For 7 crystals of three elements, the density, longitudinal speed of sound and bulk modulus were calculated with LDA using Quantum ESPRESSO, and the results are collected in the table below. The mean atomic mass is not a result of the calculations. It follows directly from the chemical formula.

| crystal | structure | density (g/cm³) | longitudinal speed of sound (km/s) | mean atomic mass (u) | bulk modulus (GPa) |
|---|---|---|---|---|---|
| Al3As2P | Imm2 | 3.360 | 6.41 | 43.63 | 80 |
| Y4As3P | Pm-3m | 5.585 | 5.52 | 76.42 | 90 |
| Ba3ZnCd2 | P-3m1 | 5.931 | 2.91 | 117.03 | 28 |
| Hf2VB6 | R-3m | 9.746 | 7.89 | 52.53 | 281 |
| Hf3TiB8 | P6/mmm | 10.021 | 7.92 | 55.82 | 275 |
| Nb6IrSn | Pm-3 | 10.584 | 5.57 | 108.55 | 214 |
| Ti2PtW | P4/mmm | 13.294 | 5.14 | 118.66 | 231 |

Hf3TiB8 has the highest longitudinal speed of sound in the table, at 7.92 km/s, whereas the lowest longitudinal speed of sound belongs to Ba3ZnCd2, at 2.91 km/s. There is a general tendency for the mean atomic mass to fall as the longitudinal speed of sound rises: a higher longitudinal speed of sound mostly goes with a lower mean atomic mass. Compare Hf3TiB8 with Al3As2P: Hf3TiB8 has the higher longitudinal speed of sound (7.92 km/s against 6.41 km/s) but the higher mean atomic mass (55.82 u against 43.63 u). Although the longitudinal speed of sound of Y4As3P (5.52 km/s) is almost equal to that of Nb6IrSn (5.57 km/s), their mean atomic masses differ clearly, at 76.42 u and 108.55 u.